## Defect formation energy, maximum shift of a host atom, maximum atomic spin moment and gap between filled and empty levels of nitrogen vacancies, calculated values

The table below gives the defect formation energy, maximum shift of a host atom, maximum atomic spin moment and gap between filled and empty levels of 11 nitrogen vacancies, as calculated with PBE in the unnamed code.

<table>
<tr><th>crystal</th><th>crystal structure</th><th>defect</th><th>defect formation energy (eV)</th><th>max. shift of a host atom (Å)</th><th>max. spin moment of an atom (μB)</th><th>gap between filled and empty levels (eV)</th></tr>
<tr><td>Sc3Al2GaN6</td><td>R3</td><td>N vacancy (site 2 of 4), cell of 23 atoms</td><td>4.10</td><td>0.079</td><td>0.1</td><td>0.044</td></tr>
<tr><td>LiSiNO</td><td>Pca2_1</td><td>N vacancy, cell of 31 atoms</td><td>5.28</td><td>0.391</td><td>0.1</td><td>0.690</td></tr>
<tr><td>Ge3N4</td><td>P6_3/m</td><td>N vacancy (site 1 of 2), cell of 41 atoms</td><td>2.47</td><td>0.093</td><td>0.0</td><td>0.000</td></tr>
<tr><td>MgZnSi2N4</td><td>P2_1</td><td>N vacancy (site 1 of 4), cell of 31 atoms</td><td>5.15</td><td>0.145</td><td>0.1</td><td>0.405</td></tr>
<tr><td>SrLiN</td><td>P4_2/mmc</td><td>N vacancy, cell of 23 atoms</td><td>2.18</td><td>0.130</td><td>0.0</td><td>0.000</td></tr>
<tr><td>Ti2N2O</td><td>Cmc2_1</td><td>N vacancy, cell of 29 atoms</td><td>3.81</td><td>0.154</td><td>0.1</td><td>0.090</td></tr>
<tr><td>AlN</td><td>–</td><td>N vacancy, sheet, cell of 31 atoms</td><td>3.13</td><td>0.055</td><td>0.0</td><td>0.000</td></tr>
<tr><td>BN</td><td>wurtzite</td><td>N vacancy, cell of 47 atoms</td><td>7.66</td><td>0.110</td><td>0.2</td><td>0.273</td></tr>
<tr><td>Al5GaN6</td><td>Cm</td><td>N vacancy (site 3 of 6), cell of 35 atoms</td><td>5.84</td><td>0.061</td><td>0.0</td><td>0.000</td></tr>
<tr><td>Y2Al2GaInN6</td><td>P1</td><td>N vacancy (site 1 of 6), cell of 35 atoms</td><td>3.41</td><td>0.422</td><td>0.1</td><td>0.198</td></tr>
<tr><td>Si3N4</td><td>I-43d</td><td>N vacancy, cell of 27 atoms</td><td>3.42</td><td>0.079</td><td>0.0</td><td>0.000</td></tr>
</table>

A tendency is apparent: the gap between filled and empty levels is mostly larger in those crystals where the maximum atomic spin moment is larger. An exception is found in the N vacancy in BN and the N vacancy in LiSiNO. The maximum atomic spin moment of the N vacancy in BN is larger (0.2 μB against 0.1 μB), but its gap between filled and empty levels, at 0.273 eV, is smaller than that of the N vacancy in LiSiNO, at 0.690 eV. The mean gap between filled and empty levels is 0.365 eV for the 3 crystals that contain silicon, as against 0.076 eV for the rest of the table.